Data brief: density, mean nearest-neighbour distance, formation energy and density of states near the Fermi level of crystals that contain carbon

The density, mean nearest-neighbour distance, formation energy and density of states near the Fermi level of 11 crystals that contain carbon were computed at the AM05 level with Quantum ESPRESSO. The table below gives the results.

| crystal | structure | density (g/cm³) | mean nearest-neighbour distance (Å) | formation energy (eV/atom) | DOS within 0.2 eV of the Fermi level (states/eV per atom) |
|---|---|---|---|---|---|
| ZrVC2 | P-6m2 | 5.4 | 2.1200 | -0.29 | 0.346 |
| ScNbC2 | R-3m | 5.9 | 2.2346 | -0.67 | 0.162 |
| NbVC2 | P-6m2 | 6.0 | 2.0635 | -0.32 | 0.574 |
| TiNbC2 | R-3m | 6.6 | 2.1768 | -0.80 | 0.308 |
| NbVC | P3m1 | 7.1 | 2.0733 | -0.48 | 0.586 |
| NbVC2 | R-3m | 7.1 | 2.1228 | -0.53 | 0.427 |
| ZrNbC2 | R-3m | 7.3 | 2.2570 | -0.79 | 0.312 |
| Zr2RuC | P6_3/mmc | 8.1 | 2.4078 | -0.48 | 0.673 |
| Zr2HfCN2 | P3m1 | 9.3 | 2.2740 | -1.58 | 0.288 |
| ZrHfCN | P4/mmm | 10.2 | 2.2900 | -1.46 | 0.230 |
| NbWC | P3m1 | 12.3 | 2.1298 | -0.35 | 0.353 |

Zr2RuC had the highest density of states near the Fermi level, at 0.673 states/eV per atom, and ScNbC2 the lowest, at 0.162 states/eV per atom. Crystals with a higher formation energy mostly had a higher density of states near the Fermi level as well.

ZrVC2 (formation energy -0.29 eV/atom, density of states near the Fermi level 0.346 states/eV per atom) and NbVC (formation energy -0.48 eV/atom, density of states near the Fermi level 0.586 states/eV per atom) did not fit: the crystal with the higher formation energy had the lower density of states near the Fermi level. For the 4 entries that contain vanadium, the mean density of states near the Fermi level came to 0.483 states/eV per atom. For the others it came to 0.332 states/eV per atom.